Calculated density of states near the Fermi level and net spin moment per atom of films that contain titanium

We calculated the density of states near the Fermi level and net spin moment per atom of 7 films that contain titanium with r2SCAN in the unnamed code, and the table summarizes the results. Before these calculations, the structures were relaxed with a different method, PBE.

| crystal | crystal structure | film | DOS within 0.2 eV of the Fermi level (states/eV per atom) | net moment per atom (μB) |
|---|---|---|---|---|
| Ti3TlAg2Ge3(10-10) | – | 12 Å, Tl at the surface | 0.533 | 0.32 |
| Ti3BSe2(001) | – | 9 Å, B at the surface | 0.514 | 0.14 |
| TiFeB2(100) | Pmn2_1 | 7.5 Å | 0.499 | 0.32 |
| Ti3ZnAg2Ge3(10-10) | – | 12 Å, Zn at the surface | 0.497 | 0.22 |
| Ti3Ag2PdGe3(10-10) | – | 12 Å, Pd at the surface | 0.492 | 0.25 |
| ZrTi3VN5(110) | I4mm | 6.5 Å | 0.343 | 0.14 |
| TiRuO4(010) | Cmmm | 10.0 Å | 0.261 | 0.33 |

Knowing the net spin moment per atom of a crystal in this table tells you little about its density of states near the Fermi level.